The table lists the maximum atomic spin moment and density of states near the Fermi level of 10 films that contain nickel, calculated with PBE in SIESTA. The crystal structures had been relaxed beforehand with PBEsol.

| crystal | crystal structure | film | max. spin moment of an atom (μB) | DOS within 0.2 eV of the Fermi level (states/eV per atom) |
|---|---|---|---|---|
| NiAg(110) | CsCl type | 12.7 Å | 0.5 | 1.4 |
| Ni6Pt(100) | C2/m | 15.0 Å | 0.7 | 1.6 |
| MnCrNiPd(110) | – | 8 Å, Cr at the surface | 3.6 | 1.1 |
| Fe3Ni(111) | Cu3Au type | 6.0 Å | 2.7 | 1.1 |
| MnNiSb2(11-20) | – | 8 Å, Ni at the surface | 2.7 | 0.7 |
| Ni3AuPd(100) | – | 7 Å, Au at the surface | 0.8 | 1.6 |
| ZnFeNi2(110) | Pmmm | 4.1 Å | 2.9 | 0.5 |
| Ni3Cu(111) | Cu3Au type | 4.0 Å | 0.6 | 1.4 |
| Mn2ZnNi(110) | P4/mmm | 4.1 Å | 3.8 | 0.7 |
| Ni2Pt(001) | Immm | 7.7 Å | 0.8 | 1.7 |

Crystals with a larger maximum atomic spin moment tend to have a lower density of states near the Fermi level, though not without exception. Ni2Pt(001) and NiAg(110) depart from this pattern. The maximum atomic spin moment is larger for Ni2Pt(001) (0.8 μB) than for NiAg(110) (0.5 μB), yet the density of states near the Fermi level of Ni2Pt(001), at 1.7 states/eV per atom, is higher than the 1.4 states/eV per atom found for NiAg(110).